# Calculated defect formation energy, outward shift of the neighbours and maximum shift of a host atom of point defects in crystals that contain nitrogen

Below are 9 point defects in crystals that contain nitrogen with their defect formation energy, outward shift of the neighbours and maximum shift of a host atom, as calculated in VASP 6.6.1 with r2SCAN.

| crystal | crystal structure | defect | defect formation energy (eV) | mean outward shift of neighbours (Å) | max. shift of a host atom (Å) |
|---|---|---|---|---|---|
| YBe2BrN2 | P-6m2 | N vacancy, cell of 23 atoms | 3.3 | 0.4 | 0.422 |
| Zr3N2 | R-3c | Zr vacancy, cell of 29 atoms | 1.4 | 0.2 | 0.240 |
| Hf5CN4 | R-3m | Hf vacancy (site 1 of 3), cell of 29 atoms | 2.1 | 0.1 | 0.125 |
| YSc5N6 | C2/m | N vacancy (next to 5 Sc and 1 Y), cell of 35 atoms | 3.9 | 0.1 | 0.101 |
| Ti8N5 | P-4m2 | N vacancy (site 3 of 4), cell of 25 atoms | 0.2 | 0.0 | 0.101 |
| ScInN2 | P3m1 | N vacancy (site 4 of 6), cell of 35 atoms | 4.7 | 0.1 | 0.100 |
| Hf4AlGaN2 | P-6m2 | Al vacancy, cell of 31 atoms | 3.2 | 0.0 | 0.062 |
| HfTi2CN2 | Imm2 | Ti-on-Hf antisite, cell of 30 atoms | 0.1 | 0.0 | 0.046 |
| TaNbN2 | Cm | Ta-on-Nb antisite (site 2 of 2), cell of 24 atoms | 0.1 | 0.0 | 0.014 |

There is a rough trend that the outward shift of the neighbours is larger where the maximum shift of a host atom is larger. The N vacancy in Ti8N5 and the N vacancy in ScInN2 go the other way. Although the maximum shift of a host atom of the N vacancy in Ti8N5 (0.101 Å) is larger than that of the N vacancy in ScInN2 (0.100 Å), the outward shift of the neighbours of the N vacancy in Ti8N5 (0.0 Å) is smaller than that of the N vacancy in ScInN2 (0.1 Å). The maximum shift of a host atom ranges from 0.014 Å for the Ta-on-Nb antisite in TaNbN2 up to 0.422 Å for the N vacancy in YBe2BrN2. The defects are neutral, and their energies are for atoms exchanged with the pure elements.